The data set contains 11 point defects in crystals that contain oxygen. For each, the gap between filled and empty levels and outward shift of the neighbours were calculated with PBE, using VASP 6.6.1.

| crystal | crystal structure | defect | gap between filled and empty levels (eV) | mean outward shift of neighbours (Å) |
|---|---|---|---|---|
| ZnCdO2 | Cm | Cd-on-Zn antisite (site 2 of 3), cell of 36 atoms | 0.024 | 0.188 |
| LiMnO2 | Pmmn | Li-on-Mn antisite, cell of 32 atoms | 0.318 | 0.056 |
| MgZnGe2O6 | Pmc2_1 | Mg-on-Zn antisite, cell of 40 atoms | 2.356 | 0.002 |
| Cu2O | Pn-3m | O vacancy, cell of 47 atoms | 0.736 | -0.329 |
| Li2O | antifluorite | Li vacancy, cell of 47 atoms | 0.000 | 0.133 |
| Li2NbCo3O8 | P6_3mc | Li vacancy (site 1 of 2), cell of 27 atoms | 0.000 | 0.033 |
| Mg2Zn3O5 | R3m | Mg vacancy (site 2 of 2), cell of 29 atoms | 0.000 | 0.262 |
| Na2SO4 | Fddd | S vacancy, cell of 27 atoms | 1.800 | -0.200 |
| MgZn3O4 | R3m | Zn-on-Mg antisite, cell of 32 atoms | 0.948 | 0.022 |
| NbSbO5 | Cc | Nb vacancy, cell of 27 atoms | 0.201 | 0.172 |
| MgSb2O6 | P4_2/mnm | Sb-on-Mg antisite, cell of 36 atoms | 0.000 | 0.089 |

The outward shift of the neighbours and the gap between filled and empty levels broadly move in opposite directions: where the outward shift of the neighbours is larger, the gap between filled and empty levels is usually smaller. The Nb vacancy in NbSbO5 and the Li vacancy in Li2NbCo3O8 run against the tendency: with an outward shift of the neighbours of 0.172 Å against 0.033 Å, the Nb vacancy in NbSbO5 has the larger outward shift of the neighbours, whereas its gap between filled and empty levels, 0.201 eV against 0.000 eV, is larger. A further exception concerns the Cd-on-Zn antisite in ZnCdO2 and the Sb-on-Mg antisite in MgSb2O6. The Cd-on-Zn antisite in ZnCdO2 has the larger outward shift of the neighbours (0.188 Å against 0.089 Å), yet its gap between filled and empty levels is larger (0.024 eV against 0.000 eV). The Mg vacancy in Mg2Zn3O5 shows the largest outward shift of the neighbours in the set, 0.262 Å, while the O vacancy in Cu2O shows the smallest, -0.329 Å.